# Computed change in volume per atom, distance to the site's neighbours and substitution energy for a set of point defects in crystals that contain oxygen

The table lists the calculated change in volume per atom, distance to the site's neighbours and substitution energy of 12 point defects in crystals that contain oxygen. All values were obtained with LDA in VASP.

```
crystal    crystal structure                                                                defect  change in volume (%)  mean distance to neighbours (Å)  substitution energy (eV)
WO3                   P4/nmm    P-doped, −0.8% biaxial strain in the (001) plane, cell of 32 atoms                   6.6                            2.200                       7.0
SrNbO3                P4/mbm                                             P-doped, cell of 30 atoms                   4.7                            2.260                       6.2
Cu2O                   Pn-3m                                             F-doped, cell of 24 atoms                   2.7                            1.961                       1.7
TiSiO4                  Cmmm                                            Nb-doped, cell of 24 atoms                   1.7                            1.965                       1.3
MnCr2O4               I4_1md                                            Pd-doped, cell of 28 atoms                   1.0                            2.135                       3.9
SnO2                P4_2/mnm     In-doped, +3% biaxial strain in the (001) plane, cell of 24 atoms                   0.6                            2.143                       2.3
MgO                 P4_2/mnm                                            Fe-doped, cell of 32 atoms                   0.1                            1.974                       4.4
Mg2ZnO3                P-3m1  Li-doped, +1.2% biaxial strain in the (0001) plane, cell of 24 atoms                  -0.4                            2.149                       3.3
Ba3W2O9                 R-3c                                            Pb-doped, cell of 28 atoms                  -0.4                            2.888                       4.7
ZnAl2O4               spinel                                            Li-doped, cell of 28 atoms                  -0.8                            1.925                       1.2
Ba2CaIrO6              Fm-3m                                            La-doped, cell of 30 atoms                  -1.1                            2.848                      -1.8
MgZnCd2O4               P3m1                                            Ga-doped, cell of 32 atoms                  -1.7                            1.865                      -2.2
```

The substitution energy ranges from -2.2 eV for Ga-doped MgZnCd2O4 to 7.0 eV for P-doped WO3. The change in volume per atom and the substitution energy tend to rise together: where the change in volume per atom is larger, the substitution energy is mostly higher as well. F-doped Cu2O and Pb-doped Ba3W2O9 depart from this tendency. The change in volume per atom of F-doped Cu2O is larger (2.7 % against -0.4 %), but its substitution energy is lower (1.7 eV against 4.7 eV). A further exception concerns Nb-doped TiSiO4 and Fe-doped MgO: Nb-doped TiSiO4 has the larger change in volume per atom (1.7 % against 0.1 %), yet its substitution energy is lower (1.3 eV against 4.4 eV). The 3 crystals that contain zinc have a mean substitution energy of 0.8 eV, the others a mean of 3.3 eV.

The energies listed are for neutral defects, taking the pure elements as the source and sink of atoms.